The substitution energy and distance to the site's neighbours of 11 point defects in crystals that contain germanium were computed at the PET-MAD-S 1.6 level with UPET 0.3.1. The table below collects the results.

| crystal | crystal structure | defect | substitution energy (eV) | mean distance to neighbours (Å) |
|---|---|---|---|---|
| GeO2 | P4_2/mnm | Al-doped, cell of 24 atoms | -2.00 | 1.89 |
| Ga13Ge2 | R-3m | Cl-doped, cell of 30 atoms | -1.36 | 2.39 |
| Si4GeSn2C5 | Pm | In-doped, cell of 24 atoms | -0.42 | 2.37 |
| Ge3Sn | P3m1 | P-doped, cell of 36 atoms | -0.10 | 2.55 |
| SiGe7 | Amm2 | Al-doped, cell of 32 atoms | -0.05 | 2.45 |
| Si3Ge2 | Imm2 | P-doped, cell of 30 atoms | 0.15 | 2.37 |
| Pt2SiGe | Pm | Sb-doped, cell of 32 atoms | 0.73 | 2.80 |
| ZrTiSi2Ge2 | P2 | W-doped, cell of 24 atoms | 1.14 | 2.72 |
| Si8Ge3C5 | P-4 | Sb-doped, cell of 32 atoms | 1.44 | 2.44 |
| LaVGe3 | P6_3/mmc | K-doped, cell of 30 atoms | 2.67 | 3.17 |
| Co4SiGe3 | R3 | Bi-doped, cell of 32 atoms | 3.54 | 2.76 |

Crystals with a larger distance to the site's neighbours mostly had a higher substitution energy as well. One exception was P-doped Ge3Sn: its distance to the site's neighbours was larger than that of P-doped Si3Ge2 (2.55 Å against 2.37 Å), yet its substitution energy was lower (-0.10 eV against 0.15 eV).

A further case was recorded for Sb-doped Pt2SiGe and Sb-doped Si8Ge3C5: although the distance to the site's neighbours of Sb-doped Pt2SiGe (2.80 Å) was larger than that of Sb-doped Si8Ge3C5 (2.44 Å), the substitution energy of Sb-doped Pt2SiGe (0.73 eV) was lower than that of Sb-doped Si8Ge3C5 (1.44 eV). The calculated substitution energy was highest for Bi-doped Co4SiGe3 (3.54 eV) and lowest for Al-doped GeO2 (-2.00 eV).

The pure elements served as the reservoir for exchanged atoms, and the defects were neutral.